Below are calculated values for 11 crystals of space group I-42d that contain sulfur. The table gives the minimum direct gaps, computed with HSE06@PBE in GPAW. The structures used here were relaxed with PBE before these calculations were made. Unlike the other columns, the mean atomic mass was not calculated. It is taken from the formula.

\begin{tabular}{lrr}
\hline
crystal & minimum direct gap (eV) & mean atomic mass (u) \\
\hline
SiS2 & 4.43 & 30.7 \\
LiGaS2 & 3.84 & 35.2 \\
GeS2 & 3.59 & 45.6 \\
LiBS2 & 3.40 & 20.5 \\
AgBS2 & 3.24 & 45.7 \\
NaS2 & 3.08 & 29.0 \\
LiInS2 & 3.07 & 46.5 \\
SnS2 & 2.85 & 60.9 \\
AuBS2 & 2.56 & 68.0 \\
CdBi2S4 & 1.86 & 94.1 \\
InAgS2 & 1.32 & 71.7 \\
\hline
\end{tabular}

Of all crystals in the table, SiS2 has the largest minimum direct gap and InAgS2 the smallest. Crystals with a larger minimum direct gap mostly have a lower mean atomic mass. GeS2 and NaS2 break the tendency. With 3.59 eV, GeS2 has a larger minimum direct gap than NaS2, which has 3.08 eV. Yet the mean atomic mass of GeS2, 45.6 u, is higher than that of NaS2, 29.0 u. SiS2 and LiBS2 also break the trend. SiS2 has the larger minimum direct gap (4.43 eV against 3.40 eV), but its mean atomic mass is higher (30.7 u against 20.5 u).